# Calculated shear modulus and formation energy, crystals that contain gallium

We calculate shear modulus and formation energy for 10 crystals that contain gallium with SevenNet-l3i5, running SevenNet, and list the results below.

```
crystal,structure,shear modulus (GPa),formation energy (eV/atom)
Y2Sc6AlGaN10,P1,106.88,-1.56
Ga3AlN4,C2/m,95.59,-0.30
AlGa3Cu4O8,C2/m,58.38,-1.51
Zn6Al3GaO12,Pm,49.16,-1.95
Zn6Al3GaO12,Cm,49.16,-1.95
AlGaIn4As4P2,P1,29.68,-0.32
Ga3InSb2P2,Fmm2,28.09,-0.22
GaCu2IN2,I-4m2,26.30,0.33
Al2GaInSb2AsP,Cm,24.60,-0.26
GaIn4As4P,R3m,24.21,-0.25
```

The table shows the formation energy mostly running against the shear modulus: higher shear modulus, lower formation energy. Ga3AlN4 and Zn6Al3GaO12 (Pm) do not fit the tendency. With the higher shear modulus (95.59 GPa against 49.16 GPa), Ga3AlN4 still has the higher formation energy (-0.30 eV/atom against -1.95 eV/atom).

The comparison of Ga3InSb2P2 with Al2GaInSb2AsP yields a further exception. Here Ga3InSb2P2 shows the higher shear modulus, 28.09 GPa against 24.60 GPa for Al2GaInSb2AsP, and still its formation energy is higher, namely -0.22 eV/atom rather than -0.26 eV/atom. The shear modulus is highest for Y2Sc6AlGaN10 (106.88 GPa) and lowest for GaIn4As4P (24.21 GPa).